How films with (11-20) faces compare in mean nearest-neighbour distance and surface energy

None of the numbers below were measured. The mean nearest-neighbour distance and surface energy of these 9 films with (11-20) faces were calculated with MACE-MPA-0 in MACE.

```
crystal          crystal structure   film  mean nearest-neighbour distance (Å)  surface energy (J/m²)
CdSiN2(11-20)                  R3m  4.8 Å                               1.8190                    0.7
NbCrC2(11-20)                P-6m2  4.4 Å                               2.0032                    2.3
ScInO3(11-20)                  R3c  5.5 Å                               2.0501                    1.3
CdO(11-20)                wurtzite  7.3 Å                               2.1697                    0.7
Co2Ni2Pt(11-20)                R3m  3.9 Å                               2.3921                    2.2
AlCo(11-20)                   R-3m  9.4 Å                               2.4250                    1.9
NiCu(11-20)                   R-3m  5.0 Å                               2.4345                    2.0
Al3Ni(11-20)                  R-3m  5.7 Å                               2.4736                    1.2
LiGaGe(11-20)               P6_3mc  6.3 Å                               2.6143                    0.6
```

LiGaGe(11-20) has the largest mean nearest-neighbour distance in the table, at 2.6143 Å, and CdSiN2(11-20) the smallest, at 1.8190 Å. Whatever the surface energy, the mean nearest-neighbour distance seems to go its own way in this table.